For 7 point defects in crystals that contain silicon we compute the change in volume per atom and distance to the site's neighbours with r2SCAN+rVV10 in the unnamed code. The table gives the values.

```
crystal     crystal structure                      defect  change in volume (%)  mean distance to neighbours (Å)
ZrCo2Si2               I4/mmm  Bi-doped, cell of 25 atoms                  2.60                           2.9956
NiSi2                fluorite  Pb-doped, cell of 48 atoms                  5.36                           2.6981
CoSi2                fluorite  In-doped, cell of 48 atoms                  3.14                           2.6174
BaPtSi3                  I4mm  Au-doped, cell of 25 atoms                  0.97                           2.5861
CdCuAgSiS4                I-4  Au-doped, cell of 32 atoms                 -0.75                           2.4950
HfSiC2                  P-4m2   B-doped, cell of 32 atoms                  0.93                           2.1507
CaSiO3       cubic perovskite  Bi-doped, cell of 40 atoms                  9.05                           2.0359
```

Comparing the distance to the site's neighbours with the change in volume per atom, we see no consistent pattern. Bi-doped CaSiO3 gives the largest change in volume per atom, 9.05 %. At the other end, Au-doped CdCuAgSiS4 gives -0.75 %.